Calculated volume per atom and density of states near the Fermi level of crystals that contain palladium

Here we give the volume per atom and density of states near the Fermi level of 9 crystals that contain palladium. The values come from vdW-DF-cx calculations in SIESTA.

\begin{tabular}{lrrr}
\hline
crystal & structure & volume per atom (Å³) & DOS within 0.2 eV of the Fermi level (states/eV per atom) \\
\hline
Co7Pd & Fmmm & 11.09 & 1.12 \\
Cu3Pd & Cu3Au type & 12.29 & 0.36 \\
PdIrO2 & R-3m & 12.52 & 0.31 \\
MnFeCoPd & Pmmm & 12.84 & 0.87 \\
MnNiPdPt & Pmmm & 13.39 & 0.94 \\
NiPdPt2Ge4 & Pm & 15.76 & 0.31 \\
AuPd & R-3m & 16.03 & 0.61 \\
LiMgPdSn & F-43m & 17.15 & 0.27 \\
Nb2PdS6 & C2/m & 18.83 & 0.16 \\
\hline
\end{tabular}

Co7Pd has the highest density of states near the Fermi level in the table, 1.12 states/eV per atom. Nb2PdS6 has the lowest, 0.16 states/eV per atom. Crystals with a higher density of states near the Fermi level mostly have a smaller volume per atom. There are exceptions. Cu3Pd and MnNiPdPt are a counterexample. With 0.94 states/eV per atom against 0.36 states/eV per atom, MnNiPdPt has the higher density of states near the Fermi level. But its volume per atom is larger: 13.39 Å³, against 12.29 Å³ for Cu3Pd. A further case does not fit either. For AuPd the density of states near the Fermi level is 0.61 states/eV per atom, and for PdIrO2 it is 0.31 states/eV per atom. The density of states near the Fermi level of AuPd is therefore higher. Its volume per atom, however, is larger: 16.03 Å³ for AuPd and 12.52 Å³ for PdIrO2.